Each of the 12 crystals that contain nitrogen in the table has been treated with PBEsol in the unnamed code, and the formation energy, density of states near the Fermi level, volume per atom and density given there are the results of these calculations.

\begin{tabular}{lrrrrr}
\hline
crystal & structure & formation energy (eV/atom) & DOS within 0.2 eV of the Fermi level (states/eV per atom) & volume per atom (Å³) & density (g/cm³) \\
\hline
AlFe6AsN2 & I-42m & -0.295 & 0.657 & 10.039 & 7.69 \\
Nb5CN4 & R-3m & -1.068 & 0.430 & 10.627 & 8.32 \\
ZrTiNb2N4 & P4mm & -1.523 & 0.422 & 10.579 & 7.47 \\
TiMoN2 & Pnnm & -1.174 & 0.393 & 9.598 & 7.43 \\
Ta2Nb3N5 & C2/m & -1.149 & 0.378 & 10.538 & 11.20 \\
Zr2AlN & R-3m & -1.157 & 0.367 & 16.103 & 5.76 \\
Ti3MoCN3 & Amm2 & -1.355 & 0.343 & 9.562 & 6.37 \\
ZrHf2TaN4 & Cmmm & -1.697 & 0.342 & 11.229 & 12.67 \\
Zr3Hf2N5 & I4/mmm & -1.911 & 0.320 & 11.638 & 10.00 \\
ZrHf3N4 & Pmmm & -1.892 & 0.303 & 11.505 & 12.32 \\
Ta2NbN3 & P-62m & -1.343 & 0.126 & 11.210 & 12.27 \\
YNbN2 & P6\_3/mmc & -1.632 & 0.021 & 11.895 & 7.32 \\
\hline
\end{tabular}

Within this set, AlFe6AsN2 shows the highest formation energy and Zr3Hf2N5 the lowest. A higher density of states near the Fermi level generally goes along with a higher formation energy in this table.

The tendency is not without exceptions. Thus ZrTiNb2N4 has a higher density of states near the Fermi level than Zr2AlN (0.422 states/eV per atom against 0.367 states/eV per atom), yet its formation energy is lower: -1.523 eV/atom compared with -1.157 eV/atom. Taken together, the 3 crystals that contain hafnium reach a mean formation energy of -1.833 eV/atom. For the remaining crystals the mean is -1.188 eV/atom.